We report the maximum zone-centre phonon frequency without LO shift, bulk modulus, formation energy and shear modulus of 11 crystals of two elements. The values were obtained from PET-MAD-S 1.6 calculations in UPET 0.3.1.

| crystal | structure | max. phonon at Γ, no LO shift (cm⁻¹) | bulk modulus (GPa) | formation energy (eV/atom) | shear modulus (GPa) |
|---|---|---|---|---|---|
| LaH2 | fluorite | 933.0 | 49.73 | -0.71 | 36.15 |
| SiGe | Pmma | 481.1 | 77.68 | 0.00 | 47.86 |
| TiSi | Cmmm | 364.1 | 132.86 | -0.54 | 56.86 |
| HgS | wurtzite | 278.3 | 54.04 | -0.23 | 12.83 |
| Ti3Cu | Pm-3n | 277.5 | 120.40 | -0.02 | 58.46 |
| WMo3 | Pmma | 225.3 | 191.94 | 0.00 | 104.35 |
| NbMo3 | Cmmm | 222.8 | 164.66 | -0.03 | 83.65 |
| TiW4 | Fmmm | 215.8 | 202.03 | -0.05 | 93.78 |
| InPd7 | Fm-3m | 215.2 | 156.17 | -0.25 | 42.26 |
| Th2Sn | I4/mcm | 155.6 | 63.77 | -0.54 | 25.85 |
| InAu5 | R32 | 124.9 | 104.39 | -0.08 | 18.66 |

Across the table, the shear modulus spans from 12.83 GPa for HgS up to 104.35 GPa for WMo3. Crystals with a higher shear modulus tend to have a higher bulk modulus as well. A departure from this pattern appears for LaH2 and InAu5. The shear modulus is higher for LaH2 (36.15 GPa) than for InAu5 (18.66 GPa), yet the bulk modulus is lower for LaH2 (49.73 GPa) than for InAu5 (104.39 GPa).